Computed density, density of states near the Fermi level and volume per atom of selected crystals that contain germanium

We calculated the density, density of states near the Fermi level and volume per atom of 6 crystals that contain germanium with r2SCAN, using the unnamed code. The results are collected in the table. Unlike the other columns, the mean atomic mass is taken from the formula, not from the calculations.

```
crystal,structure,density (g/cm³),DOS within 0.2 eV of the Fermi level (states/eV per atom),volume per atom (Å³),mean atomic mass (u)
Hf2V2SiGe,P4mm,9.61,0.4,16.113,93.26
Ni2Ge,P-62m,8.98,0.3,11.718,63.34
PdGe,I-4m2,8.75,0.5,16.998,89.53
Ni3RuSiGe3,Pm,8.14,0.3,13.338,65.39
ZrTiGe,R3m,5.78,0.5,20.266,70.57
Si3Ge2SnC2,P3m1,4.54,0.1,17.006,46.53
```

Of the crystals in the table, ZrTiGe has the largest volume per atom (20.266 Å³) and Ni2Ge the smallest (11.718 Å³). As a rule, the volume per atom is smaller where the density is higher, though the rule is not strict. Compare Hf2V2SiGe with Ni2Ge. The density of Hf2V2SiGe is higher (9.61 g/cm³ against 8.98 g/cm³), while its volume per atom is larger (16.113 Å³ against 11.718 Å³), contrary to the tendency. The mean atomic mass of Hf2V2SiGe is 93.26 u, that of Ni2Ge only 63.34 u. This difference accounts for the higher density of Hf2V2SiGe, despite its larger volume per atom, because density is the mean atomic mass divided by the volume per atom.